VASP 6.6.1 calculations with PBEsol gave the maximum shift of a host atom and outward shift of the neighbours of the 13 point defects in crystals that contain oxygen set out in the table.

\begin{tabular}{lrrrr}
\hline
crystal & crystal structure & defect & max. shift of a host atom (Å) & mean outward shift of neighbours (Å) \\
\hline
Mg3Zn2O5 & C2/m & O vacancy (next to 5 Mg and 1 Zn), cell of 29 atoms & 0.466 & -0.02 \\
Zr2SiGeO8 & P-4m2 & Zr vacancy, cell of 23 atoms & 0.410 & -0.03 \\
LiBO2 & P2\_1/c & Li vacancy, cell of 31 atoms & 0.290 & 0.11 \\
MgGa2O4 & Imma & O vacancy (next to 3 Ga and 1 Mg), cell of 27 atoms & 0.255 & -0.03 \\
Al2O3 & C2/m & O vacancy (site 1 of 3), cell of 29 atoms & 0.215 & -0.06 \\
Al2CuO4 & spinel & Al vacancy, cell of 27 atoms & 0.209 & 0.18 \\
BaSr2Hf3O9 & P4/mmm & Sr vacancy, cell of 29 atoms & 0.173 & 0.09 \\
ZrSi3O8 & Cmmm & O vacancy (next to 3 Si), cell of 23 atoms & 0.147 & 0.03 \\
HfTiO4 & P2\_1 & O vacancy (site 1 of 4), cell of 23 atoms & 0.140 & 0.03 \\
GeSnO4 & Cmmm & Sn-on-Ge antisite, cell of 24 atoms & 0.131 & 0.11 \\
K2TaNbO6 & P4/mmm & K vacancy, cell of 29 atoms & 0.086 & 0.02 \\
BeO & P4\_2/mnm & O vacancy, cell of 31 atoms & 0.066 & -0.05 \\
MgNi4O5 & R-3m & Mg-on-Ni antisite (site 2 of 2), cell of 40 atoms & 0.022 & 0.01 \\
\hline
\end{tabular}

No obvious pattern links the outward shift of the neighbours of these crystals to their maximum shift of a host atom. Of the crystals listed, the O vacancy in Mg3Zn2O5 has the largest maximum shift of a host atom, at 0.466 Å, whilst the Mg-on-Ni antisite in MgNi4O5 has the smallest, at 0.022 Å.